I calculated the volume per atom and shear modulus of 7 crystals of two elements with bond-order, using LAMMPS, and the values are collected in the table below.

```
crystal    structure  volume per atom (Å³)  shear modulus (GPa)
CdTe        wurtzite                 34.09                 15.8
ZnTe     zinc blende                 27.39                 21.0
CdTe          P3_121                 30.47                 13.3
CdSe     zinc blende                 27.60                 18.5
GaAs     zinc blende                 22.71                 40.8
ZnTe        wurtzite                 27.41                 21.5
GaAs        wurtzite                 22.71                 40.9
```

- The spread in shear modulus is set by GaAs (wurtzite), at 40.9 GPa, and CdTe (P3_121), at 13.3 GPa.
- I see a general trend: a higher shear modulus usually comes with a smaller volume per atom.
- Compare CdTe (wurtzite) with CdTe (P3_121). The shear modulus of CdTe (wurtzite) is 15.8 GPa, that of CdTe (P3_121) 13.3 GPa, but the volume per atom of CdTe (wurtzite), 34.09 Å³, is larger than that of CdTe (P3_121), 30.47 Å³.
- Split by whether they contain tellurium, the crystals give mean shear moduli of 17.9 GPa (those 4) and 33.4 GPa (the rest).